For 7 crystals of three elements we calculated the volume per atom, Fermi velocity and formation energy with r2SCAN, using GPAW 26.7.0. The results are collected in the table below.

| crystal | structure | volume per atom (Å³) | mean Fermi velocity (×10⁵ m/s) | formation energy (eV/atom) |
|---|---|---|---|---|
| MgIr2Si | Heusler | 13.42 | 3.63 | -0.573 |
| TaVC2 | P-6m2 | 10.08 | 3.83 | -0.475 |
| KZn2Ga | F-43m | 21.15 | 8.17 | 0.310 |
| Ni2CuSi | Heusler | 10.80 | 6.31 | -0.319 |
| Li2LaCd | Heusler | 23.34 | 2.94 | -0.116 |
| PtSiPb | half-Heusler | 21.15 | 8.72 | -0.048 |
| NbVC | P3m1 | 12.52 | 2.68 | -0.549 |

In most rows, a higher formation energy is paired with a higher Fermi velocity. Treat this as a tendency, not a rule. A counterexample: Li2LaCd (formation energy -0.116 eV/atom, Fermi velocity 2.94 ×10⁵ m/s) and TaVC2 (formation energy -0.475 eV/atom, Fermi velocity 3.83 ×10⁵ m/s). The formation energy of Li2LaCd is higher, yet its Fermi velocity is lower. Of the crystals listed, KZn2Ga has the highest formation energy (0.310 eV/atom) and MgIr2Si has the lowest formation energy (-0.573 eV/atom).